# Computed maximum gap near the Fermi level and maximum atomic spin moment for a set of point defects in crystals that contain aluminium

Calculated values (B3LYP, VASP 6.6.1) of the maximum gap near the Fermi level and maximum atomic spin moment are tabulated for 10 point defects in crystals that contain aluminium. The crystal structures had been relaxed beforehand with PBEsol.

| crystal | crystal structure | defect | max. gap near the Fermi level (eV) | max. spin moment of an atom (μB) |
|---|---|---|---|---|
| AlBP2 | P-4m2 | B interstitial, cell of 33 atoms | 1.11 | 0.1 |
| Y2Sc2AlN5 | R3m | Y vacancy (site 2 of 2), cell of 29 atoms | 1.12 | 0.2 |
| AlInP2 | P3m1 | In vacancy, cell of 35 atoms | 1.33 | 0.1 |
| AlAs | I-4m2 | Ge-doped, −1% biaxial strain in the (001) plane, cell of 54 atoms | 1.50 | 0.2 |
| AlGaCu2O4 | P-3m1 | Cu-on-Ga antisite, −1.2% biaxial strain in the (0001) plane, cell of 32 atoms | 1.69 | 0.9 |
| AlP | wurtzite | Al vacancy, cell of 35 atoms | 1.74 | 0.3 |
| GaAlN2 | Pmc2_1 | Hg-doped, cell of 32 atoms | 2.82 | 0.3 |
| Sr2AlSbO6 | Fm-3m | Sb vacancy, cell of 39 atoms | 3.24 | 0.6 |
| GaAl3N4 | P3m1 | C-doped, +3% biaxial strain in the (0001) plane, cell of 32 atoms | 3.48 | 0.3 |
| Al2O3 | R-3c | Al vacancy, cell of 39 atoms | 6.53 | 0.5 |

- Averaged over the 3 crystals that contain oxygen, the maximum atomic spin moment is 0.7 μB. Over the remaining crystals it is 0.2 μB.
- A tendency is seen for the maximum gap near the Fermi level to be larger in crystals whose maximum atomic spin moment is larger.
- An exception is the Cu-on-Ga antisite in AlGaCu2O4: its maximum atomic spin moment is larger than that of C-doped GaAl3N4 (0.9 μB against 0.3 μB), yet its maximum gap near the Fermi level is smaller (1.69 eV against 3.48 eV).